The table lists the density and mean nearest-neighbour distance of 12 crystals of four elements, as calculated with PET-OMat-S+D3(BJ) in UPET 0.3.1.

```
crystal	structure	density (g/cm³)	mean nearest-neighbour distance (Å)
LaScAl2O6	Imm2	5.380	1.962
AlGa3In4N8	Pm	6.251	1.999
Sc2AlGaN4	P4/mmm	4.914	2.131
BaCaTi2O6	Fm-3m	5.014	2.133
CaMg2HgO4	R3m	6.254	2.231
SrScGeH	P-6m2	4.232	2.432
Mg2Zn2Br3Cl5	P1	3.528	2.518
Zr2HfSnS8	Cm	4.616	2.544
CdHg3SeS3	Amm2	6.939	2.565
GaIn3Sb2As2	Pmm2	5.556	2.626
In8Te2Se3S3	Cm	5.254	2.645
GaInTeSe	R3m	5.515	2.652
```

The values in the table give no indication of a clear link between the mean nearest-neighbour distance and the density. The density is 4.616 g/cm³ for Zr2HfSnS8 and 6.939 g/cm³ for CdHg3SeS3, a clear difference, even though the mean nearest-neighbour distance is almost the same (2.544 Å and 2.565 Å). Such calculations give no indication of whether every one of these crystals can be made, and some of them exist only on paper.